# Computed maximum gap near the Fermi level and distance to the site's neighbours for bismuth-doped crystals

Calculations with HSE06 in the unnamed code supply the maximum gap near the Fermi level and distance to the site's neighbours of 10 bismuth-doped crystals, which the following table sets side by side.

```
crystal     crystal structure                             defect  max. gap near the Fermi level (eV)  mean distance to neighbours (Å)
TaNO                     C2/m         Bi-doped, cell of 48 atoms                               2.482                           2.1789
Ba2SnO4                I4/mmm         Bi-doped, cell of 35 atoms                               1.850                           2.1938
Al2O3                    R-3c         Bi-doped, cell of 70 atoms                               5.649                           2.2545
CaAl2O4                P2_1/m         Bi-doped, cell of 28 atoms                               2.710                           2.5939
Cu2ZnSnS4                 I-4         Bi-doped, cell of 40 atoms                               0.831                           2.5996
ZnS                  wurtzite         Bi-doped, cell of 36 atoms                               2.157                           2.7548
Ga4CdSb4Se                R3m         Bi-doped, cell of 40 atoms                               0.575                           2.7667
Sn3TeSe8                    –  Bi-doped, sheet, cell of 36 atoms                               0.771                           2.9228
Sn3Pb3Se5S               P3m1         Bi-doped, cell of 48 atoms                               0.232                           2.9286
BaYAgTe3                 Cmcm         Bi-doped, cell of 36 atoms                               1.049                           3.0779
```

Bi-doped BaYAgTe3 has the largest distance to the site's neighbours in the table, 3.0779 Å, while Bi-doped TaNO has the smallest, 2.1789 Å. The table shows an opposing tendency: a larger distance to the site's neighbours usually goes with a smaller maximum gap near the Fermi level. Compare Bi-doped BaYAgTe3 with Bi-doped Ga4CdSb4Se. The distance to the site's neighbours is larger for Bi-doped BaYAgTe3, 3.0779 Å against 2.7667 Å, and still the maximum gap near the Fermi level of Bi-doped BaYAgTe3 is larger: 1.049 eV against 0.575 eV. Among the crystals, 4 contain oxygen. Their mean distance to the site's neighbours is 2.3053 Å, against 2.8417 Å for all the others.